**A survey of density and lattice parameter c in crystals with the rutile structure**

Calculations with r2SCAN in GPAW 26.7.0 supplied the density and lattice parameter c for the 9 crystals with the rutile structure listed here.

```
crystal  density (g/cm³)   c (Å)
PbCl2               4.60  4.4227
IrSe2               9.37  3.8913
IrS2                8.09  3.6831
OsS2                8.14  3.6712
Zr2N                6.75  3.3005
PtO2               11.57  3.1742
IrO2               11.75  3.1573
CdH2                5.49  3.1140
BeF2                3.43  2.5522
```

Among these crystals, IrO2 has the highest density, at 11.75 g/cm³, and BeF2 the lowest, at 3.43 g/cm³. No consistent connection between density and lattice parameter c can be read from these values.

A mean density of 9.74 g/cm³ is found for the 3 entries that contain iridium, compared with 6.66 g/cm³ for the rest. The density shows no uniform trend in the series IrO2 11.75 g/cm³, IrS2 8.09 g/cm³, IrSe2 9.37 g/cm³, even though only one element descends through its group.